## Calculated transverse speed of sound, shear modulus and lattice parameter a of crystals with the cubic Laves structure

This table collects PBEsol results for the transverse speed of sound, shear modulus and lattice parameter a of 11 crystals with the cubic Laves structure. I performed the calculations with GPAW.

```
crystal	transverse speed of sound (km/s)	shear modulus (GPa)	a (Å)
YNi2	2.66	54.89	7.07
HfZn2	2.43	64.17	7.23
ZrZn2	2.79	59.44	7.27
SrCo2	1.63	18.28	7.34
HfCd2	2.15	51.64	7.83
ZrCd2	2.41	49.83	7.87
BaPt2	1.85	48.30	7.93
CaAl2	4.25	44.82	7.95
Au2Bi	1.34	28.38	7.97
SrAl2	3.42	39.69	8.21
BaAl2	2.79	33.19	8.42
```

In general, the lattice parameter a is smaller where the shear modulus is higher, although the trend is not strict. Compare CaAl2 and SrCo2. The shear modulus of CaAl2 is higher (44.82 GPa against 18.28 GPa), but its lattice parameter a is larger (7.95 Å against 7.34 Å), contrary to the tendency. In terms of lattice parameter a, BaAl2 (8.42 Å) and YNi2 (7.07 Å) mark the two ends of the set.